The table below holds the surface energy and mean nearest-neighbour distance for 8 films that contain sulfur. All values are computed with PET-MAD-S 1.6 in UPET.

\begin{tabular}{lrrrr}
\hline
crystal & crystal structure & film & surface energy (J/m²) & mean nearest-neighbour distance (Å) \\
\hline
CdHgS2(11-20) & R3m & 6.2 Å & 0.4 & 2.48 \\
CdHgTeS(11-20) & P3m1 & 6.6 Å & 0.2 & 2.54 \\
Mg2TeS(11-20) & P3m1 & 10.7 Å & 0.3 & 2.53 \\
GaAg2BS4(100) & I-4 & 11.0 Å & 0.7 & 2.12 \\
CuSbS2(100) & Pnma & 15.0 Å & 0.5 & 2.34 \\
Cd2PbS3(100) & Imm2 & 8.4 Å & 0.3 & 2.55 \\
Zn2BeS3(11-20) & P3m1 & 7.3 Å & 0.5 & 2.16 \\
Fe2S3(0001) & R-3c & 9.1 Å & 1.5 & 2.16 \\
\hline
\end{tabular}

I find the highest surface energy for Fe2S3(0001) (1.5 J/m²) and the lowest surface energy for CdHgTeS(11-20) (0.2 J/m²). On the whole, a higher surface energy goes with a smaller mean nearest-neighbour distance in this table. Compare Cd2PbS3(100) with CdHgTeS(11-20). With 0.3 J/m² against 0.2 J/m², Cd2PbS3(100) has a higher surface energy, yet its mean nearest-neighbour distance of 2.55 Å is larger than the 2.54 Å of CdHgTeS(11-20).